**Aluminium-doped crystals that contain oxygen: change in volume per atom and distance to the site's neighbours**

The table below lists the change in volume per atom and distance to the site's neighbours of 17 aluminium-doped crystals that contain oxygen, all calculated with PET-OMat-S in UPET 0.3.1.

\begin{tabular}{lrrrr}
\hline
crystal & crystal structure & defect & change in volume (\%) & mean distance to neighbours (Å) \\
\hline
Y2Si2O7 & C2/m & Al-doped, cell of 33 atoms & 1.3 & 1.763 \\
Zr2SiGeO8 & P-4m2 & Al-doped, cell of 24 atoms & -5.0 & 1.745 \\
SnSiO4 & Cmmm & Al-doped, +1.5\% biaxial strain in the (001) plane, cell of 24 atoms & 1.5 & 1.951 \\
ZnO & zinc blende & Al-doped, cell of 32 atoms & -0.1 & 1.815 \\
TiO2 & P6\_222 & Al-doped, cell of 27 atoms & -2.0 & 1.765 \\
MgZn5O6 & C222 & Al-doped, cell of 24 atoms & 0.5 & 1.819 \\
HfGeSn2O8 & Immm & Al-doped, cell of 24 atoms & -3.0 & 1.978 \\
CrO2 & P4\_2/mnm & Al-doped, cell of 24 atoms & -1.2 & 1.913 \\
K2ZrWO6 & P4/mmm & Al-doped, cell of 40 atoms & -2.4 & 2.024 \\
LiInSi2O6 & C2/c & Al-doped, cell of 40 atoms & 1.4 & 1.761 \\
Mg2Zn3O5 & R3m & Al-doped, cell of 30 atoms & -0.3 & 1.817 \\
PbO2 & P4\_2/mnm & Al-doped, cell of 24 atoms & -5.0 & 1.981 \\
TiCd2SnO6 & R3 & Al-doped, cell of 40 atoms & -1.9 & 1.959 \\
TiVO4 & Cmmm & Al-doped, cell of 24 atoms & -2.3 & 1.935 \\
MgZnCdO3 & P3m1 & Al-doped, cell of 24 atoms & -0.3 & 2.001 \\
Mg2ZnO3 & P-3m1 & Al-doped, cell of 24 atoms & 1.7 & 2.024 \\
HfSn3O8 & Cmmm & Al-doped, cell of 24 atoms & -2.9 & 1.971 \\
\hline
\end{tabular}

Comparing the distance to the site's neighbours with the change in volume per atom does not show a clear pattern for these crystals. The 5 crystals that contain zinc have a mean change in volume per atom of 0.3 %, compared with -1.8 % for the others. If we only looked at the distance to the site's neighbours, Al-doped TiO2 and Al-doped LiInSi2O6 would seem alike (1.765 Å and 1.761 Å), but the change in volume per atom separates them clearly (-2.0 % against 1.4 %).